Maximum atomic spin moments for a set of crystals of space group C2/m that contain oxygen

We calculated maximum atomic spin moments for 7 crystals of space group C2/m that contain oxygen. The method was HSE06, and the program was VASP. All structures come from an earlier relaxation with PBE. Unlike the other columns, the mean atomic mass follows from the formula and was not calculated.

\begin{tabular}{lrr}
\hline
crystal & mean atomic mass (u) & max. spin moment of an atom (μB) \\
\hline
LiAg3Ir2O6 & 67.58 & 0.604 \\
TiNbV2O8 & 30.89 & 1.461 \\
CuCrO2 & 36.88 & 2.901 \\
Li2TaMn3O8 & 34.83 & 3.771 \\
LuFe2O4 & 50.09 & 3.906 \\
V2MnO6 & 28.09 & 4.470 \\
MnFeS2O8 & 25.24 & 4.625 \\
\hline
\end{tabular}

The maximum atomic spin moment and the mean atomic mass tend to move in opposite directions. One exception involves LuFe2O4 and TiNbV2O8. Of the two, LuFe2O4 has the larger maximum atomic spin moment, 3.906 μB to 1.461 μB. Its mean atomic mass, at 50.09 u, is higher than the 30.89 u of TiNbV2O8. Some of these crystals exist only on paper. Calculations like these cannot show which of them can be made.